Calculations with PET-MAD-S 1.6 in UPET provide the mean nearest-neighbour distance and surface energy of 13 films with (010) faces that contain carbon, which are set out in the table below.

```json
[
  {"crystal": "Si3Ge5C2(010)", "crystal structure": "Cm", "film": "3.7 Å", "mean nearest-neighbour distance (Å)": 2.045, "surface energy (J/m²)": 0.81},
  {"crystal": "Si2GeC(010)", "crystal structure": "Cm", "film": "5.1 Å", "mean nearest-neighbour distance (Å)": 1.981, "surface energy (J/m²)": 1.29},
  {"crystal": "TiNb2CN2(010)", "crystal structure": "Imm2", "film": "4.3 Å", "mean nearest-neighbour distance (Å)": 2.117, "surface energy (J/m²)": 1.48},
  {"crystal": "Ta2NbC3(010)", "crystal structure": "Immm", "film": "9.0 Å", "mean nearest-neighbour distance (Å)": 2.135, "surface energy (J/m²)": 1.48},
  {"crystal": "Ti3CN2(010)", "crystal structure": "Cmmm", "film": "12.7 Å", "mean nearest-neighbour distance (Å)": 2.075, "surface energy (J/m²)": 1.64},
  {"crystal": "ZrHf2C3(010)", "crystal structure": "Immm", "film": "6.9 Å", "mean nearest-neighbour distance (Å)": 2.277, "surface energy (J/m²)": 1.85},
  {"crystal": "Ti2TaC3(010)", "crystal structure": "Immm", "film": "8.8 Å", "mean nearest-neighbour distance (Å)": 2.126, "surface energy (J/m²)": 1.90},
  {"crystal": "ZrSiC2(010)", "crystal structure": "Pmc2_1", "film": "18.7 Å", "mean nearest-neighbour distance (Å)": 1.952, "surface energy (J/m²)": 2.00},
  {"crystal": "TaWC2(010)", "crystal structure": "C2/m", "film": "6.2 Å", "mean nearest-neighbour distance (Å)": 2.100, "surface energy (J/m²)": 2.84},
  {"crystal": "Mo2C(010)", "crystal structure": "Pbcn", "film": "12.1 Å", "mean nearest-neighbour distance (Å)": 2.077, "surface energy (J/m²)": 3.11},
  {"crystal": "Ta2NbCN2(010)", "crystal structure": "Amm2", "film": "9.2 Å", "mean nearest-neighbour distance (Å)": 2.052, "surface energy (J/m²)": 3.17},
  {"crystal": "TiNbCN(010)", "crystal structure": "C2/m", "film": "7.7 Å", "mean nearest-neighbour distance (Å)": 2.083, "surface energy (J/m²)": 3.21},
  {"crystal": "ZrHf2WC4(010)", "crystal structure": "C2/m", "film": "6.4 Å", "mean nearest-neighbour distance (Å)": 2.109, "surface energy (J/m²)": 3.23}
]
```

No clear relation between the mean nearest-neighbour distance and the surface energy emerges from these results. Within this set, ZrHf2C3(010) has the largest mean nearest-neighbour distance, at 2.277 Å, whereas ZrSiC2(010) has the smallest mean nearest-neighbour distance, at 1.952 Å.